# Calculated formation energy, density and volume per atom for crystals of space group Imm2 that contain arsenic

In this exercise we look at 14 crystals of space group Imm2 that contain arsenic. Their formation energy, density and volume per atom were calculated with MACE-MPA-0, using MACE, and are listed in the table. One column is not a calculated result: the mean atomic mass, which is fixed by the formula. These results say nothing about whether every crystal listed can actually be made. Some are known only on paper.

| crystal | formation energy (eV/atom) | density (g/cm³) | volume per atom (Å³) | mean atomic mass (u) |
|---|---|---|---|---|
| In3AsN2 | 0.0484 | 6.353 | 19.491 | 74.6 |
| Ga2In3AsN4 | −0.0874 | 6.353 | 16.071 | 61.5 |
| In3BiAsP | −0.1207 | 5.760 | 31.681 | 109.9 |
| GaIn2Sb2As | −0.1550 | 5.377 | 31.796 | 103.0 |
| In3As2P | −0.2464 | 5.096 | 28.528 | 87.5 |
| AlGaInAs3 | −0.3428 | 4.740 | 25.474 | 72.7 |
| Ga3As2P | −0.3839 | 4.768 | 22.636 | 65.0 |
| Ga5As3P2 | −0.3870 | 4.698 | 22.456 | 63.5 |
| AlGa2As3 | −0.3981 | 4.597 | 23.550 | 65.2 |
| Al2GaAs3 | −0.4418 | 4.106 | 23.485 | 58.1 |
| Al3Ga2As4P | −0.4506 | 3.987 | 22.950 | 55.1 |
| Al2GaAsP2 | −0.5232 | 3.337 | 21.607 | 43.4 |
| Al3As2P | −0.5356 | 3.231 | 22.423 | 43.6 |
| Ta2AsP | −0.6804 | 11.765 | 16.506 | 116.9 |

Of all the crystals listed, Ta2AsP has the highest density (11.765 g/cm³) and Al3As2P the lowest (3.231 g/cm³). On the whole, the density is higher where the mean atomic mass is higher. Compare AlGaInAs3 with Ga2In3AsN4. The mean atomic mass of AlGaInAs3 is higher (72.7 u against 61.5 u), while its density is lower (4.740 g/cm³ against 6.353 g/cm³). Density is mean atomic mass over volume per atom. So even though AlGaInAs3 has heavier atoms than Ga2In3AsN4, their larger volume, 25.474 Å³ per atom against 16.071 Å³, makes it the less dense of the two. The series Al3As2P 3.231 g/cm³, Ga3As2P 4.768 g/cm³, In3As2P 5.096 g/cm³ replaces one element by the next in its group, and each step raises the density. The 6 crystals that contain aluminium have a mean density of 4.000 g/cm³. For the others, the mean is 6.271 g/cm³.